This table contains 7 crystals that contain oxygen and their density, Young's modulus and bulk modulus, each calculated with PBEsol in CP2K.

\begin{tabular}{lrrrr}
\hline
crystal & structure & density (g/cm³) & Young's modulus (GPa) & bulk modulus (GPa) \\
\hline
CsNbO3 & P4mm & 5.1 & 79.5 & 68.9 \\
Sr2HfGeO6 & Fm-3m & 7.0 & 271.1 & 172.5 \\
RuO2 & Pa-3 & 7.8 & 412.8 & 311.0 \\
CaSnO3 & R-3 & 5.0 & 147.2 & 120.6 \\
Sr3SnO & Pm-3m & 4.9 & 88.5 & 46.3 \\
ZnO & zinc blende & 5.7 & 104.2 & 144.6 \\
BaSiO3 & cubic perovskite & 6.4 & 333.0 & 190.7 \\
\hline
\end{tabular}

The density is mostly higher where the bulk modulus is higher, though not in every case. The tendency does not hold for CaSnO3 and CsNbO3. Although CaSnO3 has the higher bulk modulus, 120.6 GPa compared with 68.9 GPa, its density of 5.0 g/cm³ is lower than the 5.1 g/cm³ of CsNbO3. The highest density in the table belongs to RuO2, at 7.8 g/cm³. The lowest density belongs to Sr3SnO, at 4.9 g/cm³.